Screening of indium-doped crystals that contain aluminium: change in volume per atom, substitution energy, distance to the site's neighbours and gap between filled and empty levels

The 16 indium-doped crystals that contain aluminium considered here were each calculated with PBEsol, using VASP 6.6.1, and their change in volume per atom, substitution energy, distance to the site's neighbours and gap between filled and empty levels are collected in the table.

| crystal | crystal structure | defect | change in volume (%) | substitution energy (eV) | mean distance to neighbours (Å) | gap between filled and empty levels (eV) |
|---|---|---|---|---|---|---|
| BaSrAl8 | C2/m | In-doped, cell of 30 atoms | 1.20 | -0.06 | 2.77 | 0.000 |
| AlGa2Sb2As | P2_1 | In-doped, cell of 24 atoms | 1.68 | 0.27 | 2.76 | 0.000 |
| Al4B3As6N | Cm | In-doped, cell of 42 atoms | 3.57 | -0.69 | 2.58 | 0.000 |
| AlTlS2 | P6_3/mmc | In-doped, cell of 32 atoms | 2.07 | 1.50 | 2.57 | 0.023 |
| Al3Ga3As4P2 | P3m1 | In-doped, cell of 36 atoms | 1.25 | 0.45 | 2.57 | 0.924 |
| Al2AsP | R3m | In-doped, cell of 28 atoms | 1.46 | 0.61 | 2.56 | 1.328 |
| AlGaAsP | P3m1 | In-doped, cell of 32 atoms | 1.45 | 0.55 | 2.54 | 0.991 |
| Sc3AlN4 | I4/mmm | In-doped, cell of 32 atoms | 2.21 | 2.59 | 2.31 | 0.360 |
| ZnAl2O4 | Cmcm | In-doped, cell of 42 atoms | 2.96 | 2.46 | 2.26 | 0.000 |
| Y2AlGaO6 | R3 | In-doped, cell of 40 atoms | -0.65 | 4.67 | 2.23 | 3.642 |
| Al2CdSnO6 | P-3m1 | In-doped, cell of 40 atoms | -2.61 | -2.62 | 2.16 | 0.000 |
| AlN | rock salt | In-doped, cell of 32 atoms | 3.69 | 4.86 | 2.16 | 4.099 |
| ScAlGa2O6 | R3 | In-doped, cell of 40 atoms | 2.18 | 1.23 | 2.14 | 3.839 |
| Al4GaN5 | R3m | In-doped, cell of 40 atoms | 1.73 | 1.90 | 2.08 | 2.565 |
| AlBN2 | P-4m2 | In-doped, cell of 32 atoms | 2.85 | 4.54 | 2.03 | 2.969 |
| AlGaB2N4 | Cm | In-doped, cell of 32 atoms | 2.58 | 3.04 | 2.01 | 3.236 |

Among the crystals in the table, In-doped BaSrAl8 has the largest distance to the site's neighbours, at 2.77 Å, and In-doped AlGaB2N4 has the smallest distance to the site's neighbours, at 2.01 Å. In the majority of cases, the crystals of larger gap between filled and empty levels are those of smaller distance to the site's neighbours. An exception is In-doped Al2AsP. Its gap between filled and empty levels (1.328 eV) is larger than that of In-doped Al2CdSnO6 (0.000 eV), yet its distance to the site's neighbours, 2.56 Å, is larger than the 2.16 Å of In-doped Al2CdSnO6. The tendency is also not borne out by In-doped Al3Ga3As4P2 and In-doped ZnAl2O4. In this case the crystal with the larger gap between filled and empty levels, In-doped Al3Ga3As4P2 at 0.924 eV versus 0.000 eV, has the larger distance to the site's neighbours, 2.57 Å against 2.26 Å. The mean distance to the site's neighbours is 2.60 Å for the 5 entries that contain arsenic and 2.25 Å for all other entries.